# The shear modulus and volume per atom of crystals of space group Cmc2_1

The table below lists the shear modulus and volume per atom of 9 crystals of space group Cmc2_1, all calculated with GFN1-xTB in tblite 0.8.0.

| crystal | shear modulus (GPa) | volume per atom (Å³) |
|---|---|---|
| B3PN2 | 239 | 7.731 |
| B3As2N | 176 | 10.360 |
| B3AsP2 | 135 | 12.339 |
| Al3AsP2 | 35 | 21.413 |
| Al3As2P | 32 | 21.493 |
| Al2GaAs3 | 29 | 22.409 |
| Si5Sn | 29 | 24.840 |
| SiGe3Sn2 | 27 | 26.140 |
| In3AsP2 | 21 | 27.035 |

There is a clear tendency here for a larger volume per atom to come with a lower shear modulus. Split the table in two. The 3 crystals that contain boron average 183 GPa in shear modulus, the others 29 GPa. Of all the crystals here, B3PN2 has the highest shear modulus (239 GPa) and In3AsP2 the lowest (21 GPa).